# Calculated band gaps for crystals that contain zinc

For 10 crystals that contain zinc, the band gaps were calculated with WC, using FLEUR. The results are collected in the table that follows. The geometries were not optimised in these calculations but taken from an earlier relaxation with PBEsol. No calculation was needed for the mean atomic mass, which is fixed by the composition of each crystal.

| crystal | structure | mean atomic mass (u) | band gap (eV) |
|---|---|---|---|
| Li2Zn | P6/mmm | 26.4 | 0.000 |
| ZnGeN2 | R-3m | 41.5 | 0.741 |
| Mn3ZnAl5Cu3 | P4mm | 46.3 | 0.000 |
| ZnAlCdAgS4 | I-4 | 55.1 | 1.468 |
| Zn2Ag | I4/mcm | 79.5 | 0.000 |
| ZnCdSe2 | Pmc2_1 | 83.9 | 0.735 |
| ZnCd3Se3S | Amm2 | 83.9 | 0.442 |
| ZnTe | P6_222 | 96.5 | 0.420 |
| ZnHgTeSe | R3m | 118.1 | 0.000 |
| Hf3TiZnAu | Cm | 140.9 | 0.000 |

Within this set, band gap and mean atomic mass vary without an evident link. A mean band gap of 0.882 eV is found for the 3 entries that contain cadmium, compared with 0.166 eV for the rest. Band gaps calculated with WC are usually smaller than those measured.